## Computed band gaps of selected crystals with the cubic perovskite structure

For 7 crystals with the cubic perovskite structure, the table lists band gaps as calculated at the revPBE+D3(BJ) level in GPAW. All structures used here had first been relaxed with PBE. Unlike the other columns, the mean atomic mass is fixed by the formula.

| crystal | band gap (eV) | mean atomic mass (u) |
|---|---|---|
| KCuCl3 | 0.00 | 41.8 |
| KHgCl3 | 0.00 | 69.2 |
| KSnI3 | 0.49 | 107.7 |
| CsSnI3 | 0.53 | 126.5 |
| KCdCl3 | 1.88 | 51.6 |
| KPbCl3 | 2.19 | 70.5 |
| KCaCl3 | 5.06 | 37.1 |

Sorting by band gap does not bring the mean atomic mass into any clear order.